**Calculated surface energy, density of states near the Fermi level and work function for films that contain aluminium**

Below are surface energy, density of states near the Fermi level and work function of 8 films that contain aluminium. All values were calculated with PBE using VASP 6.6.1.

```
crystal            crystal structure    film  surface energy (J/m²)  DOS within 0.2 eV of the Fermi level (states/eV per atom)  work function (eV)
AlCu(10-10)                     R-3m   4.8 Å                   0.99                                                      0.386               4.405
TiAl6W(010)                     C2/m   5.7 Å                   1.83                                                      0.595               4.385
NbAl2Ru3(10-10)                P-3m1   7.5 Å                   2.50                                                      0.605               4.320
LaAl3Ag(100)                    I4mm  10.9 Å                   1.11                                                      0.516               3.913
TiAl4(11-20)                    R-3m   8.8 Å                   1.22                                                      0.717               3.703
TiAl(11-20)                  WC type  10.1 Å                   1.47                                                      0.849               3.445
Ti3NbAl2C2(11-20)               P3m1   7.7 Å                   2.48                                                      0.711               3.293
Ba2AlAs(010)                    Amm2   5.1 Å                   0.57                                                      1.456               2.403
```

The work function is largest for AlCu(10-10) at 4.405 eV and smallest for Ba2AlAs(010) at 2.403 eV. The work function and the density of states near the Fermi level tend to move in opposite directions across the table. Counterexample: TiAl6W(010), work function 4.385 eV, density of states near the Fermi level 0.595 states/eV per atom, against LaAl3Ag(100), work function 3.913 eV, density of states near the Fermi level 0.516 states/eV per atom. The work function is larger for TiAl6W(010), the density of states near the Fermi level higher.